Calculated values of the formation energy, maximum zone-centre phonon frequency without LO shift and minimum optical phonon frequency follow for 12 crystals that contain oxygen. The method is MACE-MPA-0, and the program is MACE.

```
crystal,formation energy (eV/atom),"max. phonon at Γ, no LO shift (cm⁻¹)",min. optical phonon at Γ (cm⁻¹)
Zn6B2C3O3 (Pmm2),-0.114,1518,-222.18
In4AgAu3O8 (Imm2),-1.136,558,41.28
ZrGe3Sn2O9 (Cmmm),-1.590,798,-254.77
NbRuO4 (I-4m2),-1.857,486,-67.14
TiIrO4 (P2_1/c),-1.865,596,-105.95
BaSrGe2O6 (Fm-3m),-2.262,658,95.34
ScTiIn2O6 (I4/m),-2.354,740,-207.50
Ca2TiPbO6 (Fm-3m),-2.408,780,-235.67
BaZr3Pb2O9 (Amm2),-2.850,719,-35.67
SrTiAl2O6 (Imm2),-3.024,796,-222.01
Ba2LaTaO6 (R-3),-3.253,740,26.86
LaLu2AlO6 (Pmn2_1),-3.412,641,38.08
```

Highest value of formation energy: Zn6B2C3O3, -0.114 eV/atom. Lowest value: LaLu2AlO6, -3.412 eV/atom. The minimum optical phonon frequency does not follow the formation energy in any evident way in this table. Averaged over the 3 crystals that contain barium, the formation energy is -2.788 eV/atom. Averaged over the others, it is -1.973 eV/atom.

The table reports imaginary frequencies as negative values. A structure with at least one of them is not stable in the form shown.